Density, band gap and mean nearest-neighbour distance of crystals of three elements, computed values

Listed here are 8 crystals of three elements together with their density, band gap and mean nearest-neighbour distance, which were computed with r2SCAN using VASP.

```
crystal   structure  density (g/cm³)  band gap (eV)  mean nearest-neighbour distance (Å)
Ag5Br4F      I4/mmm            6.150          0.612                               2.5917
Cs3AuGe4       Pmmn            5.006          1.092                               2.9680
AgSn2As2       R-3m            6.895          0.000                               2.7446
Zn3Al2N4       C2/c            4.088          1.557                               1.8674
MnBeSe2       P-4m2            4.353          1.151                               2.3418
TiSeS            Pc            3.188          1.346                               2.3116
Al4CuRu      P4/mmm            4.586          0.000                               2.5201
Sr2CaS3       P-3m1            3.298          2.848                               2.9513
```

In general, a larger band gap goes along with a lower density in this set. The tendency does not hold for every pair. Ag5Br4F has the larger band gap (0.612 eV against 0.000 eV for Al4CuRu), yet its density of 6.150 g/cm³ is higher than that of Al4CuRu, at 4.586 g/cm³.